The table below gives the formation energy, band gap and effective electron mass of 7 crystals of two elements, which I calculated with LAK in VASP 6.6.1.

```
crystal,structure,formation energy (eV/atom),band gap (eV),electron mass (mₑ)
Si5Sn,I-4m2,0.1230,0.79,0.30
Si9Sn,I-4m2,0.0821,0.80,0.30
MgS,rock salt,-1.6493,3.70,0.36
SnO2,rutile,-2.0445,1.94,0.22
RbCl,rock salt,-2.3022,5.45,0.43
CaS,rock salt,-2.4714,3.14,0.44
SrS,rock salt,-2.4928,3.15,0.44
```

Averaged over the 3 crystals that contain tin, the effective electron mass is 0.27 mₑ. For the rest it is 0.42 mₑ. Where the effective electron mass is larger, the formation energy tends to be lower. Si5Sn and SnO2 go against this: Si5Sn has the larger effective electron mass of the two (0.30 mₑ against 0.22 mₑ), yet its formation energy is higher (0.1230 eV/atom against -2.0445 eV/atom).